Calculated effective electron mass and minimum direct gap for crystals that contain silicon

I calculated the effective electron mass and minimum direct gap of 18 crystals that contain silicon with GLLB-SC. The program used was GPAW 26.7.0. The results are collected in the table. The structures used here come from an earlier relaxation with PBEsol. The mean atomic mass follows from the formula alone. No calculation was needed for it.

| crystal | electron mass (mₑ) | mean atomic mass (u) | minimum direct gap (eV) |
|---|---|---|---|
| SrAlSiH (P3m1) | 0.3 | 35.9 | 2.1 |
| ZnSiCS (R3m) | 0.3 | 34.4 | 3.1 |
| ZnSiO3 (C2/m) | 0.4 | 28.3 | 5.2 |
| SiO2 (Imma) | 0.7 | 20.0 | 10.1 |
| Si3Ge3N8 (Cc) | 0.4 | 29.6 | 5.3 |
| Si3Ge3N8 (R3) | 0.3 | 29.6 | 4.9 |
| HfSi2C3 (P6_3mc) | 1.0 | 45.1 | 2.0 |
| Mg4SiGeSn2N8 (P1) | 0.3 | 34.2 | 3.5 |
| Si5PbN8 (F-43m) | 0.2 | 32.8 | 3.6 |
| ZrSi2O6 (C222) | 0.7 | 27.0 | 9.1 |
| Si3Ge3N8 (Pm) | 0.4 | 29.6 | 5.3 |
| ZnSiN2 (P3m1) | 0.3 | 30.4 | 1.9 |
| Hf2SiN4 (R3m) | 0.3 | 63.0 | 1.2 |
| Si3SnSe8 (P-4) | 0.5 | 69.6 | 2.8 |
| Si3GeSn2N8 (Pm) | 0.3 | 36.2 | 3.7 |
| SiGeO4 (I-4) | 0.6 | 27.5 | 8.4 |
| ZrHfSi2O8 (I-4m2) | 2.3 | 37.8 | 8.7 |
| Si2SnO6 (C2) | 0.6 | 30.1 | 6.6 |

Of all crystals in the table, SiO2 has the largest minimum direct gap, at 10.1 eV. Hf2SiN4 has the smallest minimum direct gap, at 1.2 eV. The columns for minimum direct gap and mean atomic mass show a trend. The mean atomic mass mostly decreases as the minimum direct gap increases. Comparing ZrHfSi2O8 and Si3Ge3N8 (R3) shows an exception. The minimum direct gap is larger for ZrHfSi2O8 (8.7 eV) than for Si3Ge3N8 (R3) (4.9 eV). The mean atomic mass, however, is higher for ZrHfSi2O8 (37.8 u) than for Si3Ge3N8 (R3) (29.6 u).